Below are the formation energy and longitudinal speed of sound of 8 crystals that contain lithium. All values come from calculations with PET-OMat-S in UPET.

| crystal | formation energy (eV/atom) | longitudinal speed of sound (km/s) |
|---|---|---|
| BaLi2SnSe4 (I-42m) | -1.1797 | 3.367 |
| LiLaCdP2 (Pmmm) | -0.7712 | 4.376 |
| LiLaVAs2 (Pmmm) | -0.6940 | 4.689 |
| Li4NiPdAs4 (C2/m) | -0.4807 | 4.030 |
| LiScC2 (P4/nmm) | -0.3446 | 8.180 |
| K2LiFeH6 (P4/mmm) | -0.0268 | 5.690 |
| LiCu2H6 (P321) | 0.1726 | 5.375 |
| LiTi2 (P6_3/mmc) | 0.3640 | 5.783 |

Of all entries, LiTi2 shows the highest formation energy and BaLi2SnSe4 the lowest, with 0.3640 eV/atom and -1.1797 eV/atom respectively. Crystals with a higher longitudinal speed of sound mostly have a higher formation energy as well. An exception is LiScC2 against LiCu2H6: LiScC2 has the higher longitudinal speed of sound of the two (8.180 km/s against 5.375 km/s), yet its formation energy of -0.3446 eV/atom is lower than that of LiCu2H6 (0.1726 eV/atom).